For 16 crystals that contain bromine, I calculated the band gap, effective electron mass and density with LDA in SIESTA, and the results are in the table below.

\begin{tabular}{lrrr}
\hline
crystal & band gap (eV) & electron mass (mₑ) & density (g/cm³) \\
\hline
Rb3Ge3I6BrCl2 (Cm) & 0.3 & 0.1 & 4.466 \\
Ti2BrN2Cl (R3m) & 0.6 & 1.3 & 4.487 \\
In2IBr (Cm) & 0.7 & 0.2 & 5.753 \\
HfTiAs2Br2 (Pm) & 0.9 & 0.9 & 6.543 \\
Cs2AgBiBr6 (Fm-3m) & 1.0 & 0.3 & 5.247 \\
BaSrBrN (P2/m) & 1.2 & 0.5 & 5.199 \\
AlCuBr4 (C2/m) & 1.2 & 0.7 & 4.885 \\
SbSBr (Pnma) & 1.4 & 0.3 & 5.240 \\
Rb2TeBr5Cl (I4mm) & 1.5 & 0.3 & 4.409 \\
Mg4AsBr3Cl2 (P-62m) & 2.2 & 0.3 & 3.170 \\
Li2CuBr2Cl (P3m1) & 2.6 & 0.3 & 4.307 \\
Na6Cr2BrClO8 (P4mm) & 2.7 & 2.3 & 2.946 \\
MgZnBr3Cl (P-1) & 3.6 & 0.3 & 4.250 \\
Mg2Zn2Br3Cl5 (P1) & 3.9 & 0.4 & 3.718 \\
NaLiBr2 (P4/mmm) & 4.5 & 0.3 & 3.578 \\
Mg2BrCl3 (P3m1) & 4.6 & 0.3 & 2.964 \\
\hline
\end{tabular}

- Broadly speaking, a crystal with a higher density has a smaller band gap, but the pattern is not strict.
- Against this, Cs2AgBiBr6 has a higher density than Rb3Ge3I6BrCl2 (5.247 g/cm³ against 4.466 g/cm³), while its band gap is larger: 1.0 eV against 0.3 eV.
- Of all the crystals here, Mg2BrCl3 has the largest band gap (4.6 eV) and Rb3Ge3I6BrCl2 the smallest (0.3 eV).
- Although Na6Cr2BrClO8 and Mg2BrCl3 are nearly matched in density (2.946 g/cm³ and 2.964 g/cm³), their band gap is quite different, 2.7 eV for Na6Cr2BrClO8 and 4.6 eV for Mg2BrCl3.
- On average, the band gap is 3.6 eV for the 4 crystals that contain magnesium and 1.6 eV for the others.

With LDA, volumes tend to come out a little smaller than measured, which makes the densities a little too high.